The table below gives the maximum atomic spin moment and surface energy of 6 films with (100) faces, calculated with LDA in SIESTA 5.4.2.

```
crystal        crystal structure    film  max. spin moment of an atom (μB)  surface energy (J/m²)
FeNi(100)                   Pmmn   6.3 Å                             2.921                    3.4
CaMnO3(100)                 Pnma   5.3 Å                             2.535                    1.4
CoNi2Pd3(100)               C2/m  12.8 Å                             1.908                    2.0
FeCoNi(100)                 C2/m  17.8 Å                             1.871                    2.8
VO2(100)                  rutile   4.5 Å                             0.982                    1.3
Ni6Pt(100)                  C2/m   5.0 Å                             0.717                    3.3
```

There is no evident connection between the surface energy and the maximum atomic spin moment among these crystals. Of the crystals in the table, FeNi(100) has the largest maximum atomic spin moment, at 2.921 μB, and Ni6Pt(100) has the smallest maximum atomic spin moment, at 0.717 μB.